Computed values for crystals of four elements: elastic constant C11, density and elastic constant C44

The table below gives the elastic constant C11, density and elastic constant C44 of 9 crystals of four elements, calculated with SevenNet-l3i5 in SevenNet.

```
crystal	C11 (GPa)	density (g/cm³)	C44 (GPa)
In4BiAsP2 (R3m)	66.4	5.49	17.3
Mg2SnPCl3 (P4/mmm)	112.9	3.17	18.7
GaInCdSe4 (I-4)	41.8	5.09	21.2
RbLaHf2S6 (P4/mmm)	152.7	5.26	23.8
Zr3CuPd3Si2 (P-62m)	192.8	7.83	59.4
La2ScAlO6 (R-3)	286.6	6.00	64.1
Ba2MgTeO6 (Fm-3m)	176.6	6.21	88.0
TaPbNO2 (P4/mmm)	373.1	10.61	89.0
YSc2InN4 (I4/mmm)	292.4	5.65	105.4
```

Crystals with a higher density tend to have a higher elastic constant C11 as well. Compare Zr3CuPd3Si2 with YSc2InN4: the density is 7.83 g/cm³ for Zr3CuPd3Si2 and 5.65 g/cm³ for YSc2InN4, so higher for Zr3CuPd3Si2, whereas the elastic constant C11 of Zr3CuPd3Si2, 192.8 GPa, is lower than that of YSc2InN4, 292.4 GPa.